Band gap and effective electron mass across a set of crystals of three elements

We calculated the band gap and effective electron mass of 10 crystals of three elements with LDA+U, running the calculations in SIESTA 5.4.2. The table gathers the results. Before these calculations, the crystal structures had been relaxed with a different method, PBE. One column needs no calculation at all: the mean atomic mass comes straight from the formula.

| crystal | structure | mean atomic mass (u) | band gap (eV) | electron mass (mₑ) |
|---|---|---|---|---|
| MgCo7O8 | P3m1 | 35.30 | 0.624 | 0.20 |
| BiAsO4 | Cmcm | 57.98 | 1.729 | 0.48 |
| CrCdF4 | I4/mcm | 40.07 | 1.126 | 0.49 |
| ZrHf3O8 | C222 | 62.89 | 4.003 | 0.60 |
| SrTiO3 | P4mm | 36.70 | 2.047 | 0.63 |
| ZrTi3O8 | C222 | 30.23 | 2.494 | 0.69 |
| Hf3TiO8 | C222 | 59.28 | 3.164 | 0.88 |
| Ti2N2O | Cmc2_1 | 27.95 | 2.117 | 0.90 |
| TiC2O6 | C222 | 18.65 | 2.779 | 2.09 |
| TiSiO4 | F-43m | 23.32 | 4.172 | 4.87 |

Start by finding the ends of the range. TiSiO4 has the largest effective electron mass in the table, 4.87 mₑ, and MgCo7O8 has the smallest effective electron mass, 0.20 mₑ. Sort the rows by band gap and the effective electron mass mostly climbs along with it, so a larger band gap usually means a larger effective electron mass. ZrHf3O8 and Ti2N2O run against this tendency. ZrHf3O8 has the larger band gap of the two (4.003 eV and 2.117 eV), while its effective electron mass is smaller (0.60 mₑ and 0.90 mₑ). A mean effective electron mass of 1.68 mₑ for the 6 crystals that contain titanium stands against 0.44 mₑ for all the others.